## Density of states near the Fermi level, outward shift of the neighbours, defect formation energy and maximum shift of a host atom for a set of nitrogen vacancies

Listed are 8 nitrogen vacancies together with their density of states near the Fermi level, outward shift of the neighbours, defect formation energy and maximum shift of a host atom. The numbers come from calculations with PBEsol, run in VASP.

| crystal | crystal structure | defect | DOS within 0.4 eV of the Fermi level (states/eV per atom) | mean outward shift of neighbours (Å) | defect formation energy (eV) | max. shift of a host atom (Å) |
|---|---|---|---|---|---|---|
| ZrHfTiN3 | Imm2 | N vacancy (site 3 of 3), cell of 29 atoms | 0.4 | 0.07 | 3.31 | 0.11 |
| ZrTiN2 | Pmmn | N vacancy (next to 4 Ti and 2 Zr), cell of 31 atoms | 0.4 | 0.10 | 3.13 | 0.14 |
| HfTi2CN2 | P3m1 | N vacancy (next to 3 Hf and 3 Ti), cell of 23 atoms | 0.4 | 0.06 | 3.19 | 0.09 |
| TaNbN2 | P-3m1 | N vacancy (next to 6 Nb), cell of 31 atoms | 0.3 | −0.01 | 3.24 | 0.03 |
| Hf2NbN3 | Immm | N vacancy (site 1 of 2), cell of 29 atoms | 0.3 | 0.03 | 3.09 | 0.05 |
| ZrHfN2 | R-3m | N vacancy, cell of 27 atoms | 0.3 | 0.06 | 3.56 | 0.06 |
| ZrHfCN | R3m | N vacancy, cell of 27 atoms | 0.2 | 0.06 | 3.29 | 0.07 |
| Hf3C2N | Immm | N vacancy, cell of 29 atoms | 0.2 | 0.07 | 3.69 | 0.10 |

The maximum shift of a host atom mostly follows the outward shift of the neighbours. Crystals whose outward shift of the neighbours is larger generally show a larger maximum shift of a host atom. The defects are neutral, and their energies are for atoms exchanged with the pure elements.